### Results for crystals that contain erbium, volume per atom and net spin moment per atom outside the frozen 4f shells

The table lists the volume per atom and net spin moment per atom outside the frozen 4f shells of 8 crystals that contain erbium. All values were calculated with PBE in VASP.

```
crystal       structure  volume per atom (Å³)  net moment per atom, without frozen 4f (μB)
ErFe4Si2           Pnnm                  13.4                                         0.24
Er2HfMn20C6       Fm-3m                  10.5                                         0.51
Er3NiSi3           C2/m                  19.2                                         0.00
Er4InCo2Ge4        C2/m                  19.5                                         0.00
Er2CoNi6As4      Pmn2_1                  14.5                                         0.02
Er4Mn3Ga8Ge8     P4/mmm                  17.8                                         0.03
Er4MnS7              Cm                  21.5                                         0.00
ErNiSi             Pnma                  16.6                                         0.00
```

In most cases, a larger net spin moment per atom outside the frozen 4f shells goes with a smaller volume per atom. Exceptions may occur. Against this tendency, the volume per atom of Er4Mn3Ga8Ge8 (17.8 Å³) is larger than that of Er2CoNi6As4 (14.5 Å³), although Er4Mn3Ga8Ge8 has a larger net spin moment per atom outside the frozen 4f shells (0.03 μB against 0.02 μB).